Below are elastic constant C11, elastic constant C12 and minimum optical phonon frequency of 9 crystals of space group P3m1 that contain silicon, all computed with PET-MAD-S 1.6 using UPET 0.3.1.

| crystal | C11 (GPa) | C12 (GPa) | min. optical phonon at Γ (cm⁻¹) |
|---|---|---|---|
| SiSn2C5 | 167 | 155 | 73.37 |
| Ta2NbSiC4 | 334 | 130 | 73.59 |
| MoSi3C4 | 396 | 111 | 119.49 |
| Si4GeC5 | 456 | 102 | 133.71 |
| TiNbSi | 166 | 101 | 189.26 |
| Si6GePb | 129 | 46 | 45.30 |
| Si5Ge3PbC3 | 137 | 45 | 12.02 |
| Si3Ge9Sn4 | 98 | 37 | 24.25 |
| Si3Sn4Pb9 | 58 | 28 | 12.93 |

The minimum optical phonon frequency spans from 12.02 cm⁻¹ for Si5Ge3PbC3 to 189.26 cm⁻¹ for TiNbSi. Where the elastic constant C11 is higher, the minimum optical phonon frequency is usually higher too.

One case against the tendency is Ta2NbSiC4 versus TiNbSi: elastic constant C11 334 GPa against 166 GPa, but minimum optical phonon frequency 73.59 cm⁻¹ against 189.26 cm⁻¹, so the minimum optical phonon frequency of Ta2NbSiC4 is lower. SiSn2C5 and TiNbSi have nearly the same elastic constant C11 (167 GPa, 166 GPa) but clearly different minimum optical phonon frequencies (73.37 cm⁻¹, 189.26 cm⁻¹). Mean minimum optical phonon frequency: 23.42 cm⁻¹ for the 3 crystals that contain lead, 102.28 cm⁻¹ for the others.